The table lists the density, c-axis Drude plasma energy and c-axis product of resistivity and mean free path of 13 crystals that contain iridium. All values were calculated with r2SCAN in the unnamed plane-wave code.

| crystal | structure | density (g/cm³) | c-axis Drude plasma energy (eV) | c-axis product of resistivity and mean free path (×10⁻¹⁶ Ω m²) |
|---|---|---|---|---|
| RhIr | R-3m | 17.562 | 9.67 | 3.85 |
| PtIr | R-3m | 21.835 | 9.07 | 3.98 |
| NiIr | R-3m | 16.582 | 7.65 | 3.92 |
| IrW | P4/mmm | 20.979 | 6.79 | 10.17 |
| AuIr | WC type | 20.367 | 6.36 | 6.07 |
| NiIrRu2 | P3m1 | 14.400 | 6.28 | 6.62 |
| NiAgIr2 | P4/mmm | 16.319 | 5.66 | 6.12 |
| IrRuSiGe | P4mm | 12.131 | 5.49 | 9.84 |
| TaCo2Ir | P4/mmm | 15.882 | 4.76 | 10.33 |
| Al3NiIrRu | P3m1 | 9.337 | 4.61 | 15.12 |
| LaIrSi3 | I4mm | 7.604 | 4.08 | 18.18 |
| CuAgIrRu | P4mm | 13.618 | 3.80 | 19.04 |
| SrIrAs | P6_3/mmc | 8.452 | 1.81 | 60.31 |

The c-axis Drude plasma energy largely follows the density. Crystals with a higher density mostly show a higher c-axis Drude plasma energy. IrW and RhIr go against this trend. The density of IrW is higher (20.979 g/cm³ against 17.562 g/cm³). Yet its c-axis Drude plasma energy is lower: 6.79 eV against 9.67 eV.